Results for crystals of space group Cmmm: shear modulus and density of states near the Fermi level

The table lists the shear modulus and density of states near the Fermi level of 7 crystals of space group Cmmm, calculated with WC in SIESTA.

```json
[
  {"crystal": "NbW", "shear modulus (GPa)": 87, "DOS within 0.2 eV of the Fermi level (states/eV per atom)": 0.60},
  {"crystal": "MgAl3", "shear modulus (GPa)": 35, "DOS within 0.2 eV of the Fermi level (states/eV per atom)": 0.37},
  {"crystal": "Hg4TeSe3", "shear modulus (GPa)": 24, "DOS within 0.2 eV of the Fermi level (states/eV per atom)": 0.51},
  {"crystal": "Al3Ga", "shear modulus (GPa)": 22, "DOS within 0.2 eV of the Fermi level (states/eV per atom)": 0.39},
  {"crystal": "Al3In", "shear modulus (GPa)": 15, "DOS within 0.2 eV of the Fermi level (states/eV per atom)": 0.40},
  {"crystal": "Al3Sn", "shear modulus (GPa)": 9, "DOS within 0.2 eV of the Fermi level (states/eV per atom)": 0.46},
  {"crystal": "In3Pb", "shear modulus (GPa)": 4, "DOS within 0.2 eV of the Fermi level (states/eV per atom)": 0.42}
]
```

Sorting by density of states near the Fermi level gives no clear ordering of the shear modulus. The extremes of shear modulus are 87 GPa for NbW and 4 GPa for In3Pb.